This report covers 12 crystals of space group P-3m1 that contain oxygen. Their effective electron mass and band gap were obtained from PBEsol calculations carried out with VASP 6.6.1.

```
crystal,electron mass (mₑ),band gap (eV)
Mg3SO2,0.3,0.40
Mg3ZnGe2O8,0.3,2.80
LuAlO3,0.4,3.12
LaLuAl2O6,0.4,3.23
ScIn2BiO6,0.4,1.18
GaIn3Cu4O8,0.5,0.37
Hf2N2O,0.5,1.77
SrCaO2,0.6,3.17
BaSr2ZrTi2O9,0.6,2.15
Ba3HfTi2O9,0.6,2.17
LaLuSc2O6,0.9,3.06
ScInW2O8,1.2,3.11
```

LaLuAl2O6 has the largest band gap in the table, at 3.23 eV, and GaIn3Cu4O8 has the smallest band gap, at 0.37 eV. In this table the effective electron mass and the band gap show no clear relation to each other. For the 3 crystals that contain lutetium, the band gap averages 3.14 eV, compared with 1.90 eV for all the others.